### A comparison of volume per atom and density for crystals of three elements

Using PET-MAD-S 1.6+D3(BJ) in UPET, the volume per atom and density were calculated for 6 crystals of three elements, and these values make up the table below.

| crystal | structure | volume per atom (Å³) | density (g/cm³) |
|---|---|---|---|
| CaCl2O4 | Ccce | 14.2 | 2.9 |
| InAlN2 | P4/mmm | 10.5 | 6.7 |
| Al2SeS | R3m | 23.3 | 2.9 |
| HfTiCl8 | P2 | 26.0 | 3.3 |
| MgHg3Te4 | P-43m | 34.4 | 6.8 |
| YAlO3 | R-3c | 10.0 | 5.4 |

Comparing the density with the volume per atom, no clear relation between the two can be seen for these crystals. Density can be calculated by dividing the mean atomic mass by the volume per atom. If the mass is given in u and the volume in Å³, a factor of 1.6605 converts the quotient to g/cm³. With a density of 6.7 g/cm³, InAlN2 is very close to MgHg3Te4 at 6.8 g/cm³, yet the volume per atom of InAlN2 is 10.5 Å³ compared with 34.4 Å³ for MgHg3Te4.